Listed here are 9 crystals of space group Pm together with their Poisson's ratio and formation energy, each obtained from a SevenNet-l3i5 calculation in SevenNet.

```
crystal,Poisson's ratio,formation energy (eV/atom)
VNi2Pd3Si2Ge,0.388,-0.511
Ni2PtRuSi4,0.378,-0.581
HfNbCo4Mo2Si4,0.339,-0.696
Ta3Al3N8,0.328,-1.122
TaWMo2As2P2,0.316,-0.484
Al3In5Sb5P3,0.315,-0.195
Ga4In4SbAs6P,0.289,-0.244
In2AsP,0.280,-0.231
Ga4In2SbAs4P,0.280,-0.274
```

As a rule, though with some exceptions, the crystals with the higher Poisson's ratios have the lower formation energies. Not every pair follows the pattern. For VNi2Pd3Si2Ge and Ta3Al3N8, the Poisson's ratios are 0.388 and 0.328, so VNi2Pd3Si2Ge has the higher Poisson's ratio, yet the formation energies are -0.511 eV/atom and -1.122 eV/atom, and the formation energy of VNi2Pd3Si2Ge is the higher one. Averaged over the 3 crystals that contain silicon, the Poisson's ratio is 0.368, compared with 0.301 for the rest.